## Density of states near the Fermi level and outward shift of the neighbours for a set of point defects in crystals that contain titanium

For 10 point defects in crystals that contain titanium, I calculated the density of states near the Fermi level and outward shift of the neighbours with r2SCAN in the unnamed plane-wave code. The results are in the table below.

| crystal | crystal structure | defect | DOS within 0.4 eV of the Fermi level (states/eV per atom) | mean outward shift of neighbours (Å) |
|---|---|---|---|---|
| Ti4Ni3PtSi4 | Pm | Ni vacancy (site 1 of 3), cell of 23 atoms | 0.54 | −0.129 |
| Ti3Ta3Cu2Ru4 | P-3m1 | Ru vacancy (8-fold site), cell of 35 atoms | 0.54 | −0.107 |
| TiNbSi4 | Amm2 | Ti vacancy, cell of 29 atoms | 0.29 | −0.101 |
| TiTaSi4 | F222 | Ta vacancy, cell of 47 atoms | 0.29 | −0.085 |
| TiAl5Co | P4/mmm | Co-on-Al antisite (11-fold site), cell of 28 atoms | 0.44 | −0.081 |
| Ti | hcp | Ti vacancy, cell of 35 atoms | 1.10 | −0.015 |
| HfTiMo2Si4 | C2/m | Mo-on-Ti antisite, cell of 32 atoms | 0.38 | −0.001 |
| HfTi4N5 | R-3m | N vacancy (site 1 of 3), cell of 39 atoms | 0.40 | 0.033 |
| TiCrC2 | R-3m | Ti-on-Cr antisite, cell of 28 atoms | 0.48 | 0.040 |
| TiVCo2Si2 | Pmn2_1 | Si-on-Co antisite (site 2 of 2), cell of 24 atoms | 0.63 | 0.123 |

Across these crystals, the outward shift of the neighbours and the density of states near the Fermi level vary without any clear relation to each other. The outward shift of the neighbours ranges from −0.129 Å for the Ni vacancy in Ti4Ni3PtSi4 to 0.123 Å for the Si-on-Co antisite in TiVCo2Si2.